Lattice parameter a and density: crystals of space group Pa-3

This table holds calculated lattice parameter a and density for 7 crystals of space group Pa-3. The method is r2SCAN, and the program is VASP. Unlike the other columns, the mean atomic mass is taken from the formula alone.

| crystal | mean atomic mass (u) | a (Å) | density (g/cm³) |
|---|---|---|---|
| PdSb2 | 117 | 6.52 | 8.38 |
| CdO2 | 48 | 5.33 | 6.34 |
| PtAs2 | 115 | 6.01 | 10.56 |
| N | 14 | 5.67 | 1.03 |
| AuSb2 | 147 | 6.73 | 9.60 |
| ZnO2 | 32 | 4.88 | 5.57 |
| SnO2 | 50 | 5.11 | 7.51 |

Crystals with a higher mean atomic mass mostly have a higher density too. PtAs2 and PdSb2 are one counterexample. The mean atomic mass of PdSb2 (117 u) is higher than that of PtAs2 (115 u), but the density of PdSb2 (8.38 g/cm³) is lower than that of PtAs2 (10.56 g/cm³). Volume per atom: 23.11 Å³ for PdSb2, 18.08 Å³ for PtAs2. Density is mean atomic mass over this volume, so although the atoms of PdSb2 are heavier, the larger volume makes it the less dense of the two. The density ranges from 1.03 g/cm³ for N up to 10.56 g/cm³ for PtAs2.